### Crystals that contain yttrium: calculated density, volume per atom and formation energy

Below are calculated values of the density, volume per atom and formation energy for 10 crystals that contain yttrium. The method is SevenNet-0, and the program is SevenNet. The mean atomic mass in the table was not calculated. It is taken from the formula.

```
crystal              density (g/cm³)  mean atomic mass (u)  volume per atom (Å³)  formation energy (eV/atom)
YPt (Pnma)                      10.5                 142.0                22.432                      -1.269
Cs2YTa2O8 (P4/mmm)               6.0                  65.0                17.887                      -2.549
Y4NbBi2SbO14 (C2/m)              6.4                  55.1                14.234                      -2.575
YScInN3 (C2/m)                   6.1                  48.5                13.174                      -1.145
Y3Sc2GaN6 (Cm)                   5.4                  42.5                13.050                      -1.479
YScO3 (P3m1)                     4.8                  36.4                12.696                      -3.477
YAlN2 (P4/mmm)                   4.9                  36.0                12.242                      -1.095
YAl2InO6 (Cm)                    5.0                  35.4                11.713                      -2.671
YInSi2O7 (C2)                    4.4                  33.8                12.873                      -2.771
YScAl2N4 (P2/m)                  4.6                  30.5                10.906                      -1.384
```

At the top of the range in density stands YPt, with 10.5 g/cm³. At the bottom stands YInSi2O7, with 4.4 g/cm³. The table shows a link between the two properties. A higher mean atomic mass mostly comes with a higher density. YScO3 and YAl2InO6 go against this tendency. The mean atomic mass of YScO3 is higher, 36.4 u against 35.4 u. Yet its density is lower, 4.8 g/cm³ against 5.0 g/cm³. The atoms of YScO3 occupy more space than those of YAl2InO6, at 12.696 Å³ against 11.713 Å³ per atom. This outweighs their greater mass. So YScO3 is the less dense crystal.

Whether each crystal can be made is not settled by such calculations. Some of them exist only on paper.